Computed with WC (SIESTA): longitudinal speed of sound, Poisson's ratio and band gap for 6 crystals of space group Pm-3m that contain selenium.

| crystal | longitudinal speed of sound (km/s) | Poisson's ratio | band gap (eV) |
|---|---|---|---|
| Pb4Se3S | 3.48 | 0.27 | 0.228 |
| Pb4SeS3 | 3.66 | 0.27 | 0.288 |
| MgSn3Se4 | 4.16 | 0.27 | 0.000 |
| Mg3SnSe4 | 4.90 | 0.25 | 0.000 |
| Li8Se3S | 5.23 | 0.20 | 3.050 |
| Li8SeS3 | 6.22 | 0.18 | 3.028 |

The longitudinal speed of sound and the Poisson's ratio tend to move in opposite directions: higher longitudinal speed of sound, lower Poisson's ratio.